### Crystals that contain oxygen: calculated extinction coefficient at 193 nm, reflectance at 589 nm and refractive index at 193 nm

Consider the 14 crystals that contain oxygen in the table below, whose extinction coefficient at 193 nm, reflectance at 589 nm and refractive index at 193 nm have been obtained from r2SCAN (shifted to the evGW0@r2SCAN gap) calculations run in VASP 6.6.1.

| crystal | structure | extinction coefficient at 193 nm | reflectance at 589 nm (%) | refractive index at 193 nm |
|---|---|---|---|---|
| ZrSnPb2O6 | P4/mmm | 1.427 | 18 | 2.840 |
| HfPbO3 | cubic perovskite | 1.558 | 18 | 2.681 |
| SrCaZr2O6 | P4/mmm | 0.188 | 10 | 2.659 |
| PbZrO3 | cubic perovskite | 1.675 | 19 | 2.602 |
| PbTiO3 | cubic perovskite | 1.374 | 20 | 2.505 |
| YAlO3 | cubic perovskite | 0.015 | 10 | 2.499 |
| Sr2ZrSnO6 | P4/mmm | 0.142 | 10 | 2.381 |
| BaO | NiAs type | 0.902 | 11 | 2.356 |
| LaYAl2O6 | P-3m1 | 0.114 | 9 | 2.352 |
| LaScAl2O6 | P-3m1 | 0.039 | 9 | 2.285 |
| SrCaSn2O6 | P4/mmm | 0.186 | 9 | 2.120 |
| SnPbO3 | cubic perovskite | 1.609 | 15 | 2.098 |
| Ba2HfTiO6 | P4/mmm | 0.843 | 13 | 1.941 |
| W3MoO12 | I4mm | 1.411 | 23 | 1.184 |

There is a general tendency for the extinction coefficient at 193 nm to be higher in crystals whose reflectance at 589 nm is higher, even if not every pair follows it. One exception is PbTiO3 compared with SnPbO3. Its reflectance at 589 nm of 20 % exceeds the 15 % of SnPbO3, while its extinction coefficient at 193 nm of 1.374 is lower than the 1.609 of SnPbO3. The same kind of reversal occurs for YAlO3 relative to SrCaSn2O6. Here YAlO3 is the crystal with the higher reflectance at 589 nm, 10 % as opposed to 9 %, while its extinction coefficient at 193 nm turns out to be lower than that of SrCaSn2O6 (0.015 against 0.186). The 5 crystals that contain lead have a mean extinction coefficient at 193 nm of 1.529, while the others average 0.427. The extinction coefficient at 193 nm ranges from 0.015 for YAlO3 up to 1.675 for PbZrO3.